I run rev-vdW-DF2 calculations in CP2K for 8 crystals of space group I4_1/amd, and the table shows the resulting band gap, density and lattice parameter a. I include the mean atomic mass for comparison, but it comes straight from the formula, not from the calculations.

| crystal | mean atomic mass (u) | band gap (eV) | density (g/cm³) | a (Å) |
|---|---|---|---|---|
| LiScO2 | 21 | 3.87 | 3.426 | 4.2017 |
| ZrO2 | 41 | 3.82 | 4.726 | 4.0217 |
| LiGaO2 | 27 | 2.99 | 5.011 | 4.1006 |
| LiTlO2 | 61 | 0.33 | 8.140 | 4.6505 |
| Si | 28 | 0.00 | 3.011 | 4.8154 |
| AlAg | 67 | 0.00 | 6.586 | 4.0492 |
| TiNbN2 | 42 | 0.00 | 6.860 | 4.3432 |
| ZrHfN2 | 74 | 0.00 | 10.546 | 4.5442 |

As a rule, though not a strict one, a crystal with a higher mean atomic mass has a smaller band gap. Compare LiTlO2 with Si. The mean atomic mass is 61 u for LiTlO2 and 28 u for Si. The band gap is 0.33 eV and 0.00 eV. So LiTlO2 has the higher mean atomic mass and yet the larger band gap. The crystals that contain oxygen (4 of them) have a mean band gap of 2.75 eV, the others one of 0.00 eV.